Calculated here with r2SCAN+rVV10 in the unnamed plane-wave code: density, volume per atom and lattice parameter c of 8 crystals of the WC type, one row per crystal.

```
crystal,density (g/cm³),volume per atom (Å³),c (Å)
AuPt,20.157,16.148,4.796
SnC,7.604,14.272,3.017
AlRh,7.794,13.837,3.828
ZrC,6.344,13.511,2.929
CuRh,10.830,12.761,4.247
CoRh,10.798,12.444,4.155
NbN,8.216,10.803,2.873
AlN,3.889,8.750,2.558
```

On the whole, lattice parameter c and density rise together. Where the lattice parameter c is larger, the density is mostly higher too. Compared with NbN, SnC has a larger lattice parameter c, 3.017 Å against 2.873 Å, and nevertheless a lower density, 7.604 g/cm³ against 8.216 g/cm³.